The following table gathers calculated lattice parameter a, minimum optical phonon frequency, maximum zone-centre phonon frequency without LO shift and Debye temperature for 13 crystals of space group Fm-3m that contain oxygen. The calculations were performed in MACE 0.3.16 at the MACE-MPA-0+D3(BJ) level.

<table>
<tr><th>crystal</th><th>a (Å)</th><th>min. optical phonon at Γ (cm⁻¹)</th><th>max. phonon at Γ, no LO shift (cm⁻¹)</th><th>elastic Debye temperature (K)</th></tr>
<tr><td>Sr2SnPbO6</td><td>8.35</td><td>-199</td><td>771</td><td>429</td></tr>
<tr><td>Sr2LuFeO6</td><td>8.04</td><td>-123</td><td>649</td><td>458</td></tr>
<tr><td>BaZr2PbO6</td><td>8.42</td><td>-142</td><td>796</td><td>468</td></tr>
<tr><td>SrTi2PbO6</td><td>7.87</td><td>-122</td><td>804</td><td>566</td></tr>
<tr><td>BaSrTi2O6</td><td>7.93</td><td>-139</td><td>783</td><td>645</td></tr>
<tr><td>SrCaSn2O6</td><td>8.13</td><td>-222</td><td>827</td><td>547</td></tr>
<tr><td>BaSrHf2O6</td><td>8.30</td><td>-127</td><td>815</td><td>491</td></tr>
<tr><td>BaSrZr2O6</td><td>8.41</td><td>-148</td><td>801</td><td>539</td></tr>
<tr><td>Ba2ZrPbO6</td><td>8.55</td><td>-113</td><td>730</td><td>416</td></tr>
<tr><td>BaCaZr2O6</td><td>8.37</td><td>-193</td><td>818</td><td>557</td></tr>
<tr><td>Ba2TaAlO6</td><td>8.00</td><td>137</td><td>762</td><td>519</td></tr>
<tr><td>LiLaSn2O6</td><td>8.07</td><td>-252</td><td>847</td><td>526</td></tr>
<tr><td>SrTi2SnO6</td><td>7.84</td><td>-154</td><td>822</td><td>624</td></tr>
</table>

The maximum zone-centre phonon frequency without LO shift ranges from 649 cm⁻¹ for Sr2LuFeO6 to 847 cm⁻¹ for LiLaSn2O6. The minimum optical phonon frequency and the maximum zone-centre phonon frequency without LO shift broadly move in opposite directions: where the one is higher, the other is usually lower. Compare BaSrHf2O6 with Sr2SnPbO6. With -127 cm⁻¹ against -199 cm⁻¹, BaSrHf2O6 has a higher minimum optical phonon frequency, yet its maximum zone-centre phonon frequency without LO shift of 815 cm⁻¹ is higher than the 771 cm⁻¹ of Sr2SnPbO6. Likewise, SrTi2PbO6 has a higher minimum optical phonon frequency than BaSrTi2O6 (-122 cm⁻¹ and -139 cm⁻¹ respectively), but the maximum zone-centre phonon frequency without LO shift of SrTi2PbO6, at 804 cm⁻¹, is higher than that of BaSrTi2O6, at 783 cm⁻¹. A steady rise in maximum zone-centre phonon frequency without LO shift is seen in the series BaSrTi2O6 783 cm⁻¹, BaSrZr2O6 801 cm⁻¹, BaSrHf2O6 815 cm⁻¹, where only one element changes, moving down its group. A similar minimum optical phonon frequency does not guarantee a similar maximum zone-centre phonon frequency without LO shift: Sr2LuFeO6 (-123 cm⁻¹) and SrTi2PbO6 (-122 cm⁻¹) have maximum zone-centre phonon frequencies without LO shift of 649 cm⁻¹ and 804 cm⁻¹ respectively. A negative figure among the phonon frequencies tabulated here should be understood as an imaginary frequency, from which it follows that the structure is not stable in this form.